# Table of formation energy, minimum direct gap and effective hole mass for crystals of four elements

The table below lists formation energy, minimum direct gap and effective hole mass for 12 crystals of four elements, calculated with PBE in VASP.

| crystal | formation energy (eV/atom) | minimum direct gap (eV) | hole mass (mₑ) |
|---|---|---|---|
| LaSc2AlO6 (R3) | -3.281 | 4.300 | 2.2 |
| Zr6TiGeO16 (C2) | -3.165 | 3.594 | 1.9 |
| Ti2VAlO8 (I-4) | -2.672 | 1.496 | 2.1 |
| CaTi2SnO6 (P4/mmm) | -2.656 | 1.730 | 0.8 |
| ZrTi2Pb3O9 (P-3m1) | -2.360 | 2.254 | 0.5 |
| Rb2CaSnBr6 (P4/mmm) | -1.640 | 1.287 | 0.1 |
| Sc2AlGaSe6 (R3) | -1.124 | 1.272 | 0.4 |
| CsRbSn2I6 (P4/mmm) | -1.028 | 0.485 | 0.1 |
| ZrHfSn2S8 (C2/m) | -0.900 | 0.351 | 0.7 |
| Al4Ga4As3P5 (Cm) | -0.475 | 1.306 | 0.2 |
| AlGaSbP (Cm) | -0.276 | 0.482 | 0.4 |
| BeCdSi2P4 (I-4) | -0.256 | 1.451 | 0.3 |

The highest formation energy in the table belongs to BeCdSi2P4 at -0.256 eV/atom, the lowest to LaSc2AlO6 at -3.281 eV/atom. Crystals with a larger minimum direct gap mostly have a lower formation energy. BeCdSi2P4 and CsRbSn2I6 run against this tendency. BeCdSi2P4 has the larger minimum direct gap, 1.451 eV against 0.485 eV, yet its formation energy is higher: -0.256 eV/atom against -1.028 eV/atom. Of the crystals, 5 contain oxygen. Their formation energy averages -2.827 eV/atom, against -0.814 eV/atom for the remainder.